## Mean nearest-neighbour distance and formation energy of crystals of space group R3m that contain sulfur

Calculations with rev-vdW-DF2 in VASP 6.6.1 gave the mean nearest-neighbour distance and formation energy of 9 crystals of space group R3m that contain sulfur, which are listed in the table.

```
crystal,mean nearest-neighbour distance (Å),formation energy (eV/atom)
ReTeS,2.512,-0.0790
MnPtTeS,2.369,-0.1724
Ge4SnTe2S3,2.720,-0.2667
Ge2BiSbS5,2.653,-0.3467
BiSbSeS2,2.809,-0.3954
Ga2Ge3S6,2.452,-0.4867
BePbTeS,2.373,-0.5234
ZnIn2S4,2.459,-0.6714
ZrSeS,2.627,-1.3725
```

The formation energy and the mean nearest-neighbour distance showed no clear relation in this table. At the two ends of the range of mean nearest-neighbour distance stood BiSbSeS2 with 2.809 Å and MnPtTeS with 2.369 Å.